**Effective electron mass and minimum direct gap of crystals of four elements from calculation**

Below are 8 crystals of four elements. Their effective electron mass and minimum direct gap come from r2SCAN calculations carried out in VASP 6.6.1. The geometries come from an earlier relaxation with rVV10. The formula alone fixes the mean atomic mass, so this column is not a calculated result.

\begin{tabular}{lrrrr}
\hline
crystal & structure & mean atomic mass (u) & electron mass (mₑ) & minimum direct gap (eV) \\
\hline
Pb4TeSeS2 & Pm & 137 & 0.29 & 0.7 \\
ScGe2SbTe5 & P3m1 & 106 & 0.37 & 0.4 \\
GeSnTeSe & R3m & 99 & 0.23 & 0.6 \\
Sn4TeSeS2 & Pm & 93 & 0.38 & 0.9 \\
In3GeSbSe7 & P3m1 & 91 & 0.32 & 0.7 \\
Sc3GeSbSe7 & P3m1 & 74 & 1.45 & 1.2 \\
Ge4TeSeS2 & Pm & 70 & 0.27 & 1.0 \\
AlGa2BN4 & Cm & 29 & 0.31 & 2.3 \\
\hline
\end{tabular}

Of all entries, Sc3GeSbSe7 has the largest effective electron mass (1.45 mₑ) and GeSnTeSe has the smallest (0.23 mₑ). Knowing the minimum direct gap of a crystal in this table says little about its effective electron mass.